The density and lattice parameter a of crystals of space group P-43m that contain sulfur

For this comparison I took 11 crystals of space group P-43m that contain sulfur and calculated their density and lattice parameter a with r2SCAN, using VASP 6.6.1.

```
crystal   density (g/cm³)  a (Å)
Ag4SO               6.176   5.05
Be4Se3S             3.832   5.09
MgZn3S4             3.565   5.46
Zn4SeS3             4.462   5.46
Mg3ZnS4             2.538   5.59
ZnCd3S4             4.611   5.76
Li3NbS4             1.798   6.07
Na3CaYS4            2.213   6.26
Zr3HfS8             4.766   6.27
Hg4Te3S             7.639   6.42
Rb4MoS4             3.159   6.68
```

In this table I find no clear connection between the lattice parameter a and the density. If I sort the table by lattice parameter a, Rb4MoS4 comes out on top at 6.68 Å and Ag4SO at the bottom at 5.05 Å.